We ran PBE+D3(BJ) calculations in Quantum ESPRESSO for 7 crystals of space group I4/mmm. The table shows the resulting mean nearest-neighbour distance and maximum zone-centre phonon frequency without LO shift.

| crystal | mean nearest-neighbour distance (Å) | max. phonon at Γ, no LO shift (cm⁻¹) |
|---|---|---|
| SrO2 | 1.873 | 902.87 |
| BaO2 | 1.898 | 882.41 |
| CaSe2 | 2.647 | 249.96 |
| Na2MgF4 | 2.025 | 580.10 |
| CaO2 | 1.820 | 890.56 |
| PbF4 | 2.062 | 569.35 |
| SnF4 | 1.970 | 648.96 |

Crystals with a larger mean nearest-neighbour distance mostly have a lower maximum zone-centre phonon frequency without LO shift. Compare SrO2 and CaO2. SrO2 has a larger mean nearest-neighbour distance (1.873 Å, against 1.820 Å for CaO2), but a higher maximum zone-centre phonon frequency without LO shift (902.87 cm⁻¹, against 890.56 cm⁻¹). The mean nearest-neighbour distance goes up with each step down the group. The values are CaO2 1.820 Å, SrO2 1.873 Å, BaO2 1.898 Å. The mean nearest-neighbour distance is largest for CaSe2, with 2.647 Å, and smallest for CaO2, with 1.820 Å.